### Data on mean nearest-neighbour distances for crystals of two elements

Listed below are 8 crystals of two elements with their mean nearest-neighbour distances, as obtained from LDA calculations in CP2K 2026.2. Mean atomic masses are taken from the formulas, not from the calculations.

```
crystal             mean atomic mass (u)  mean nearest-neighbour distance (Å)
BiTe (P-3m1)                       168.3                               3.0806
InBi (P4/mmm)                      161.9                               3.4087
InSb (zinc blende)                 118.3                               2.7986
YI3 (R-3)                          117.4                               2.9735
Sn3P2 (Pn-3m)                       83.6                               2.7949
SiSn (Cm)                           73.4                               2.4590
BSb (I4/mmm)                        66.3                               2.4668
CoSi (rock salt)                    43.5                               2.2872
```

The mean nearest-neighbour distance is largest for InBi (3.4087 Å) and smallest for CoSi (2.2872 Å). Where the mean nearest-neighbour distance is larger, the mean atomic mass is mostly higher as well. Against the trend, InBi, although its mean nearest-neighbour distance (3.4087 Å) is larger than that of BiTe (3.0806 Å), has a mean atomic mass of 161.9 u, which is lower than the 168.3 u of BiTe.